The table lists Young's modulus, Debye temperature, elastic constant C12 and lattice parameter a for 18 crystals of space group Pm-3m that contain carbon, calculated with PET-OMat-S in UPET.

```
crystal,Young's modulus (GPa),elastic Debye temperature (K),C12 (GPa),a (Å)
GaFe3C,293,581,92.4,3.739
LiNi3C,171,491,83.0,3.740
ZnFe3C,221,506,76.7,3.761
Mn4C,302,611,99.9,3.777
Ni3AgC,170,401,127.9,3.823
HfCo3C,169,357,156.8,3.829
Re3SnC,186,284,177.2,4.160
Ti4CN3,429,891,132.7,4.272
Sc3AlC,190,629,42.3,4.511
Sc3TlC,188,444,39.9,4.556
Sc3InC,188,515,42.1,4.556
Sc3PbC,181,432,39.1,4.563
Hf4CN3,393,497,113.8,4.564
Zr4CN3,370,657,110.7,4.624
Zr3HfC4,385,624,105.6,4.693
Lu3TlC,177,306,26.6,4.779
La3AlC,86,276,27.5,5.199
La3InC,86,255,28.6,5.241
```

Broadly, a crystal with a higher Debye temperature also has a higher Young's modulus. This does not hold for Sc3AlC and Hf4CN3. Although Sc3AlC has the higher Debye temperature (629 K against 497 K), its Young's modulus of 190 GPa is lower than the 393 GPa of Hf4CN3.

LiNi3C is another exception: its Debye temperature is higher than that of Re3SnC (491 K against 284 K), yet its Young's modulus is lower (171 GPa against 186 GPa). Crystals that contain nitrogen (3 in all) average 397 GPa in Young's modulus, against 200 GPa for the remaining ones. Similar Debye temperature, different Young's modulus: ZnFe3C has 506 K and 221 GPa, Hf4CN3 has 497 K and 393 GPa.